**Band gaps of crystals that contain oxygen**

Using GPAW 26.7.0 with PW91, we obtained the band gaps of 8 crystals that contain oxygen, listed below. Structural relaxation was done separately, with PBEsol. The mean atomic mass is not a calculated result but follows directly from the formula.

| crystal | structure | mean atomic mass (u) | band gap (eV) |
|---|---|---|---|
| BaNb2SnO6 | P4/mmm | 53.8 | 0.00 |
| TeO2 | rutile | 53.2 | 0.00 |
| SnO2 | I4_1/amd | 50.2 | 1.62 |
| TaAlO4 | Cmmm | 45.3 | 1.91 |
| Ca4Ti2SiGeO12 | I4/mmm | 27.4 | 1.92 |
| ScAlCu2O4 | P312 | 32.9 | 2.24 |
| In2SiGeO7 | Cm | 40.2 | 2.56 |
| TiO2 | Pnma | 26.6 | 3.14 |

TaAlO4 and Ca4Ti2SiGeO12 are close in band gap (1.91 eV, 1.92 eV) yet far apart in mean atomic mass (45.3 u, 27.4 u). Crystals with a larger band gap tend to have a lower mean atomic mass. In2SiGeO7 and Ca4Ti2SiGeO12 go against this trend: In2SiGeO7 has the larger band gap of the two (2.56 eV against 1.92 eV), yet its mean atomic mass is higher (40.2 u against 27.4 u).